# C-axis product of resistivity and mean free path, mean nearest-neighbour distance, Drude plasma energy and density of states near the Fermi level of crystals that contain nickel

Below are 12 crystals that contain nickel. For each, the table gives c-axis product of resistivity and mean free path, mean nearest-neighbour distance, Drude plasma energy and density of states near the Fermi level, calculated with PBEsol in VASP.

| crystal | c-axis product of resistivity and mean free path (×10⁻¹⁶ Ω m²) | mean nearest-neighbour distance (Å) | Drude plasma energy (eV) | DOS within 0.2 eV of the Fermi level (states/eV per atom) |
|---|---|---|---|---|
| Hf2Al3Ni (R-3m) | 10.93 | 2.67 | 3.6 | 0.9 |
| Al3NiRhRu (P4mm) | 25.50 | 2.53 | 4.4 | 0.3 |
| InNi3AuBi (P3m1) | 21.33 | 2.63 | 4.6 | 0.4 |
| Al3CoNiIr (P4mm) | 14.55 | 2.49 | 4.7 | 0.4 |
| YNi2GeB2 (I4/mmm) | 12.00 | 2.15 | 4.8 | 0.3 |
| Ni3PtSiGe (P3m1) | 13.34 | 2.39 | 5.1 | 0.6 |
| In3Ni2 (P-3m1) | 18.78 | 2.62 | 5.2 | 0.3 |
| Fe2NiPt (I4/mmm) | 8.86 | 2.57 | 5.9 | 0.6 |
| Ni2SnBi (P-6m2) | 15.90 | 2.56 | 6.0 | 0.5 |
| FeCoNi2 (R-3m) | 9.81 | 2.46 | 6.2 | 1.1 |
| CoNiRu2 (P-6m2) | 9.49 | 2.51 | 6.3 | 1.1 |
| NiIrRu (I4mm) | 6.63 | 2.58 | 6.8 | 1.3 |

There is a tendency here. Crystals with a larger c-axis product of resistivity and mean free path mostly show a lower density of states near the Fermi level. Not every crystal fits. Ni2SnBi has a larger c-axis product of resistivity and mean free path than YNi2GeB2 (15.90 ×10⁻¹⁶ Ω m² against 12.00 ×10⁻¹⁶ Ω m²), but a higher density of states near the Fermi level (0.5 states/eV per atom against 0.3 states/eV per atom). FeCoNi2 and Fe2NiPt also break the pattern. FeCoNi2 has the larger c-axis product of resistivity and mean free path, 9.81 ×10⁻¹⁶ Ω m² against 8.86 ×10⁻¹⁶ Ω m². Yet its density of states near the Fermi level is higher: 1.1 states/eV per atom against 0.6 states/eV per atom.